# Computed minimum direct gaps for crystals that contain oxygen

For this table we took 9 crystals that contain oxygen and ran revPBE calculations in Quantum ESPRESSO 7.5 to get their minimum direct gaps. The geometries came from an earlier relaxation with PBEsol. The mean atomic mass in the table was not a calculated result. It followed directly from the formula.

```
crystal,structure,mean atomic mass (u),minimum direct gap (eV)
SiO2,P6_222,20,6.1
Mg3ZnO4,Cmmm,25,3.6
YAlO3,Imma,33,4.5
Ga2O3,R-3c,37,3.1
MgSnO3,R-3,38,3.1
Ca2Ta2O7,Fd-3m,50,2.5
ZnCdO2,Pmc2_1,52,0.2
Lu2YScO6,R32,58,3.7
Ba2WPbO6,I4/m,76,2.1
```

Crystals whose mean atomic mass was higher usually had a minimum direct gap that was smaller, with some exceptions. An exception we marked was Lu2YScO6. Its mean atomic mass of 58 u was higher than the 37 u of Ga2O3, but its minimum direct gap of 3.7 eV came out larger than the 3.1 eV of Ga2O3. Of all the crystals, SiO2 had the largest minimum direct gap, 6.1 eV, and ZnCdO2 had the smallest minimum direct gap, 0.2 eV.